**The mean nearest-neighbour distance and band gap of single layers**

For this report I calculated the mean nearest-neighbour distance and band gap of 9 single layers with PBE, using GPAW, and the results are collected in the table.

| crystal | mean nearest-neighbour distance (Å) | band gap (eV) |
|---|---|---|
| NbWS4 | 2.440 | 0.000 |
| TaMoTe4 | 2.754 | 0.000 |
| W3MoTe4S4 | 2.529 | 1.166 |
| Sc2ZnS4 | 2.397 | 0.000 |
| Ta4SeS | 2.677 | 0.000 |
| AlIn5Se6 | 2.598 | 1.567 |
| Ge3AsP2 | 2.392 | 1.519 |
| WMoTeSe2S | 2.508 | 1.450 |
| Ta2PdSe3S3 | 2.467 | 0.000 |

I found the largest mean nearest-neighbour distance for TaMoTe4, at 2.754 Å, while the smallest belongs to Ge3AsP2, at 2.392 Å. I could not find any clear relation between the mean nearest-neighbour distance and the band gap in this table.